Calculated net spin moments per atom of crystals that contain manganese

For 9 crystals that contain manganese, we collect here the net spin moments per atom as calculated with PBE using PySCF. The structures used here come from a prior relaxation with PBEsol. Unlike the other columns, the mean atomic mass comes from the formula alone rather than from the calculations.

```
crystal    structure  net moment per atom (μB)  mean atomic mass (u)
MnNi       CsCl type                      2.20                 56.82
BaSrMnWO6      F-43m                      0.50                 55.97
V3Mn3Sn2       P-6m2                      0.49                 69.38
Na2MnF6        Fm-3m                      0.33                 23.88
Rb2MnF6        Fm-3m                      0.33                 37.76
NbMnSi         P-62m                      0.28                 58.64
ScMn2Sb2       P-3m1                      0.00                 79.67
YbMn2Sb2       P-3m1                      0.00                105.29
MnTe       NiAs type                      0.00                 91.27
```

Looking down the table, the crystals with a larger net spin moment per atom mostly show a lower mean atomic mass. MnNi does not fit this tendency: its net spin moment per atom is larger than that of Na2MnF6 (2.20 μB against 0.33 μB), yet its mean atomic mass is higher (56.82 u against 23.88 u).